## Table of Debye temperature, Young's modulus, elastic constant C11 and bulk modulus for crystals of space group I4/mmm

Table lists 8 crystals of space group I4/mmm with Debye temperature, Young's modulus, elastic constant C11 and bulk modulus, calculated with EAM in LAMMPS.

```
crystal	elastic Debye temperature (K)	Young's modulus (GPa)	C11 (GPa)	bulk modulus (GPa)
Ti3Co4	357	116.0	155	139.1
Fe2CoNi	347	122.8	154	140.0
FeNi2Pd	329	131.6	179	147.9
Co2Cu	391	162.9	267	153.9
Fe2CoPd	326	127.7	183	158.2
Fe2CoPt	270	119.2	192	175.8
Fe3Pd4Pt	317	166.2	237	184.4
W4Mo3	400	362.6	486	292.3
```

W4Mo3 has the highest Young's modulus in the table, 362.6 GPa. Ti3Co4 has the lowest, 116.0 GPa. In most rows a higher elastic constant C11 goes with a higher Young's modulus. Counterexample: elastic constant C11 of Fe2CoPt is higher than that of FeNi2Pd (192 GPa, 179 GPa), yet the Young's modulus of Fe2CoPt is lower (119.2 GPa, 131.6 GPa).